# Density, formation energy and mean nearest-neighbour distance calculated for crystals that contain tungsten

We calculated the density, formation energy and mean nearest-neighbour distance of 10 crystals that contain tungsten with SevenNet-0 in SevenNet. The table gives the values.

| crystal | structure | density (g/cm³) | formation energy (eV/atom) | mean nearest-neighbour distance (Å) |
|---|---|---|---|---|
| GaPt2W | Heusler | 16.73 | -0.23 | 2.7482 |
| PtWGe | P-62m | 15.94 | 0.01 | 2.5477 |
| HfCrW2N2 | P4mm | 14.76 | -0.70 | 2.1156 |
| HfWC2 | P-6m2 | 13.74 | -0.26 | 2.2510 |
| NbW | Cmmm | 13.41 | -0.13 | 2.8123 |
| W5MoSi3C3 | P31m | 12.25 | -0.19 | 2.2969 |
| Co3Ru3WMo | P-6m2 | 11.93 | -0.04 | 2.6414 |
| WMo2N3 | P-6m2 | 11.31 | -0.40 | 2.1825 |
| TiWN2 | P-6m2 | 10.72 | -0.98 | 2.1696 |
| WP2 | C2/m | 9.14 | -0.46 | 2.3974 |

Crystals with a larger mean nearest-neighbour distance mostly had a higher formation energy as well. Comparing GaPt2W with PtWGe went against the tendency: the mean nearest-neighbour distance of GaPt2W was larger (2.7482 Å against 2.5477 Å), yet its formation energy was lower (-0.23 eV/atom against 0.01 eV/atom).

Splitting the table gave a mean formation energy of -0.69 eV/atom for the 3 crystals that contain nitrogen and of -0.19 eV/atom for the rest. Although their mean nearest-neighbour distance was almost equal, at 2.1825 Å for WMo2N3 and 2.1696 Å for TiWN2, the formation energy differed clearly, with -0.40 eV/atom for WMo2N3 and -0.98 eV/atom for TiWN2. Of the crystals in the table, PtWGe had the highest formation energy, at 0.01 eV/atom, and TiWN2 the lowest formation energy, at -0.98 eV/atom.

These calculations did not show whether all of these crystals can be made, and some of them exist only on paper.